# Computed density, lattice parameter a and minimum direct gap for crystals of space group R-3m that contain selenium

For 14 crystals of space group R-3m that contain selenium, the following table gives the density, lattice parameter a and minimum direct gap as calculated with PBEsol in SIESTA. Keep in mind that the mean atomic mass column is taken from the formula, not from the calculations.

| crystal | density (g/cm³) | a (Å) | minimum direct gap (eV) | mean atomic mass (u) |
|---|---|---|---|---|
| Pb4Te3Se | 8.223 | 4.5185 | 0.650 | 161.32 |
| Sr2TeSe | 4.840 | 4.5131 | 2.579 | 95.45 |
| Pb2TeSe | 8.222 | 4.4607 | 0.554 | 155.24 |
| NaLaSe2 | 4.769 | 4.3361 | 2.552 | 79.96 |
| Ca2TeSe | 4.229 | 4.2935 | 2.499 | 71.68 |
| Ge2TeSe | 5.995 | 4.1055 | 0.267 | 87.96 |
| LiBiSe2 | 6.597 | 4.0959 | 0.906 | 93.47 |
| NaYSe2 | 4.478 | 4.0898 | 2.735 | 67.46 |
| MgSnSe2 | 5.192 | 4.0750 | 0.474 | 75.24 |
| Mg2TeSe | 4.532 | 4.0438 | 1.331 | 63.80 |
| NaInSe2 | 5.087 | 3.9944 | 1.254 | 73.94 |
| LiInSe2 | 5.433 | 3.9215 | 1.042 | 69.93 |
| NaAsSe2 | 4.628 | 3.8991 | 1.312 | 63.96 |
| MgZnSe2 | 5.224 | 3.8165 | 0.800 | 61.91 |

The minimum direct gap ranges from 0.267 eV for Ge2TeSe up to 2.735 eV for NaYSe2. If you sort the crystals by density, the minimum direct gap generally falls as you go, if not at every single step. Not every crystal fits, though. LiBiSe2 has a higher density than MgSnSe2 (6.597 g/cm³ against 5.192 g/cm³), yet a larger minimum direct gap (0.906 eV against 0.474 eV). Pb4Te3Se and Ge2TeSe also go against the trend: Pb4Te3Se has the higher density (8.223 g/cm³ against 5.995 g/cm³), yet its minimum direct gap of 0.650 eV is larger than the 0.267 eV of Ge2TeSe. Compare NaYSe2 with Mg2TeSe: the density is almost equal, 4.478 g/cm³ against 4.532 g/cm³, while the minimum direct gap is 2.735 eV against 1.331 eV.